# Computed ionisation energy and minimum direct gap of sheets that contain bismuth

The table lists 16 sheets that contain bismuth together with their ionisation energy and minimum direct gap. All values were calculated with HSE06 in VASP. The crystal structures were relaxed beforehand with PBEsol, a different method from the one used for these values.

| crystal | ionisation energy (eV) | minimum direct gap (eV) |
|---|---|---|
| SnBiSbTe4 | 5.06 | 1.0 |
| ZnBiSbTe4 | 4.99 | 1.2 |
| CdBiSbTe4 | 5.24 | 1.2 |
| Bi4Sb2Se9 | 5.90 | 1.2 |
| BiSb3Te6 | 5.28 | 1.3 |
| GeSnBi4Se8 | 5.70 | 1.3 |
| BiSb3Se6 | 5.81 | 1.3 |
| Bi2Sb2Te5S | 5.31 | 1.4 |
| BiAsTe2Se | 5.30 | 1.4 |
| Bi2S3 | 6.84 | 2.0 |
| BiSBr | 7.30 | 2.6 |
| AgBiCl4 | 7.24 | 3.0 |
| BiSbBr6 | 7.28 | 3.4 |
| LiBiBr4 | 7.58 | 3.6 |
| BiSbCl6 | 7.74 | 3.8 |
| LiBiCl4 | 8.09 | 4.2 |

For most crystals here, the ionisation energy and the minimum direct gap change in the same direction. A higher ionisation energy usually comes with a larger minimum direct gap. Bi4Sb2Se9 and BiAsTe2Se go against this tendency. Bi4Sb2Se9 has the higher ionisation energy of the two (5.90 eV and 5.30 eV), but its minimum direct gap of 1.2 eV is smaller than that of BiAsTe2Se, which is 1.4 eV. Likewise, compare BiSb3Se6 with Bi2Sb2Te5S. The ionisation energy is higher for BiSb3Se6, at 5.81 eV rather than 5.31 eV. The minimum direct gap does not follow this order. It is smaller for BiSb3Se6, 1.3 eV against 1.4 eV.